**Calculated outward shift of the neighbours, maximum shift of a host atom and defect formation energy of point defects in crystals that contain nitrogen**

For 11 point defects in crystals that contain nitrogen we compute the outward shift of the neighbours, maximum shift of a host atom and defect formation energy with PBEsol in VASP. The table gives the values.

| crystal | crystal structure | defect | mean outward shift of neighbours (Å) | max. shift of a host atom (Å) | defect formation energy (eV) |
|---|---|---|---|---|---|
| Y3Al2InN6 | P31m | Al vacancy, cell of 35 atoms | 0.381 | 0.538 | 8.3 |
| Ga2InN3 | P3m1 | Ga vacancy (site 2 of 2), cell of 23 atoms | 0.239 | 0.240 | 6.9 |
| Al5GaN6 | P3m1 | N vacancy (site 1 of 6), cell of 47 atoms | −0.012 | 0.045 | 5.6 |
| ZrHfTiN3 | Imm2 | Zr vacancy, cell of 29 atoms | 0.055 | 0.131 | 3.1 |
| AlGa6InN8 | P-42m | N vacancy (next to 3 Ga and 1 In), cell of 31 atoms | −0.048 | 0.380 | 3.0 |
| Al2GaN3 | P3m1 | Al vacancy (site 2 of 2), cell of 23 atoms | 0.227 | 0.230 | 9.1 |
| Li12WMoN8 | P-4m2 | Li vacancy (site 1 of 4), cell of 43 atoms | 0.104 | 0.195 | 3.3 |
| Nb2CN | Imma | N-on-C antisite (site 2 of 2), cell of 32 atoms | 0.054 | 0.057 | −1.3 |
| Sc5GaN6 | C2/m | Sc vacancy (site 3 of 3), cell of 35 atoms | 0.136 | 0.219 | 9.2 |
| Ti3CN2 | P-3m1 | Ti vacancy (next to 6 N), cell of 23 atoms | 0.072 | 0.073 | 4.5 |
| ScGaN2 | R-3m | Ga-on-Sc antisite, cell of 28 atoms | −0.048 | 0.061 | 3.7 |

The table shows a tendency for the defect formation energy to increase with the outward shift of the neighbours. A case that does not fit is the comparison of the Li vacancy in Li12WMoN8 (outward shift of the neighbours 0.104 Å, defect formation energy 3.3 eV) with the N vacancy in Al5GaN6 (outward shift of the neighbours −0.012 Å, defect formation energy 5.6 eV), where the larger outward shift of the neighbours is accompanied by a lower defect formation energy. A further exception appears for the N-on-C antisite in Nb2CN and the Ga-on-Sc antisite in ScGaN2. Although the N-on-C antisite in Nb2CN has the larger outward shift of the neighbours, with 0.054 Å against −0.048 Å for the Ga-on-Sc antisite in ScGaN2, the calculation gives the N-on-C antisite in Nb2CN a defect formation energy of −1.3 eV, which is lower than the 3.7 eV of the Ga-on-Sc antisite in ScGaN2. The defect formation energy is highest for the Sc vacancy in Sc5GaN6, at 9.2 eV, and lowest for the N-on-C antisite in Nb2CN, at −1.3 eV. We treat all defects as neutral and compute their energies for atoms exchanged with the pure elements.